A survey of crystals of three elements by calculated degree of spin polarisation near the Fermi level and density of states near the Fermi level

Calculations with rVV10 in VASP 6.6.1 supply the degree of spin polarisation near the Fermi level and density of states near the Fermi level of the 6 crystals of three elements gathered in the following table. All structures had first been relaxed with PBE+D3(BJ). The mean atomic mass in the table is not a result of the calculations but follows from the formula.

```
crystal  structure  mean atomic mass (u)  degree of spin polarisation (%)  DOS within 0.2 eV of the Fermi level (states/eV per atom)
VSnS4         P2/m                    50                             59.1                                                        0.5
VSnTe4        P3m1                   113                             51.8                                                        0.8
MoSbF        P-6m2                    79                             45.1                                                        0.8
MoAsF        P-6m2                    63                             39.9                                                        0.7
MoPF         P-6m2                    49                             37.6                                                        0.8
ReTeSe       P-6m2                   131                             13.9                                                        0.9
```

As a rule, the density of states near the Fermi level tends to be lower where the degree of spin polarisation near the Fermi level is higher. One exception is VSnTe4: its degree of spin polarisation near the Fermi level is higher than that of MoAsF (51.8 % against 39.9 %), yet its density of states near the Fermi level, 0.8 states/eV per atom, is higher than that of MoAsF, 0.7 states/eV per atom. Down the series MoPF 0.8 states/eV per atom, MoAsF 0.7 states/eV per atom, MoSbF 0.8 states/eV per atom, the density of states near the Fermi level neither rises nor falls all the way. Of the crystals listed, ReTeSe has the highest density of states near the Fermi level, 0.9 states/eV per atom, and VSnS4 the lowest, 0.5 states/eV per atom.